The following table summarises the elastic constant C13, elastic constant C12 and elastic constant C11 of 12 crystals that contain phosphorus, each calculated with PBEsol as implemented in the unnamed code.

```
crystal             C13 (GPa)  C12 (GPa)  C11 (GPa)
LuPd4P2 (P4_2/mnm)        166        146        187
TaWMoP3 (P3m1)            178        138        345
SrVP2 (I4/mmm)             52         81        118
AlP (wurtzite)             46         61        152
ZnGeP2 (I-42d)             60         59        131
AlIn3P3N (P3m1)            49         58        125
GaAlP2 (P3m1)              41         57        156
Al2GaIn2P5 (R3m)           42         50        137
InBAsP (R3m)               47         48        129
Si3P4 (P31c)               32         45        116
GaIn5SbP5 (P3m1)           34         44        103
NaSnP (P4/nmm)             35         33         30
```

In most cases, a higher elastic constant C11 goes together with a higher elastic constant C12. GaAlP2 is an exception to this trend: its elastic constant C11 is higher than that of SrVP2 (156 GPa against 118 GPa), yet its elastic constant C12 is lower (57 GPa against 81 GPa). Calculations of this kind do not show whether all of these crystals can be made, and some of them exist only on paper.